The following table gives volume per atom, density and formation energy for 8 crystals of space group Fm-3m that contain lithium. These are calculated values, obtained with UPET at the PET-OMAD-S level.

```
crystal     volume per atom (Å³)  density (g/cm³)  formation energy (eV/atom)
SrLi3                      29.14            1.545                        0.07
BaLi3                      31.77            2.066                        0.10
Sr3Li                      44.88            2.495                        0.09
LiScAl6                    16.57            2.677                       -0.28
Li2TlBiCl6                 35.13            3.025                       -1.00
Li3Cd                      17.70            3.126                       -0.18
Li3Au                      14.99            6.030                       -0.36
LiPd7                      14.23           10.966                       -0.16
```

On the whole, crystals with a higher density have a smaller volume per atom. This does not hold for every pair. Sr3Li has the higher density (2.495 g/cm³ against 1.545 g/cm³ for SrLi3), yet its volume per atom is larger: 44.88 Å³ against 29.14 Å³. For Sr3Li, the mean atomic mass is 67.5 u, against 27.1 u for SrLi3. That is why Sr3Li is the denser crystal, even though its volume per atom is the larger.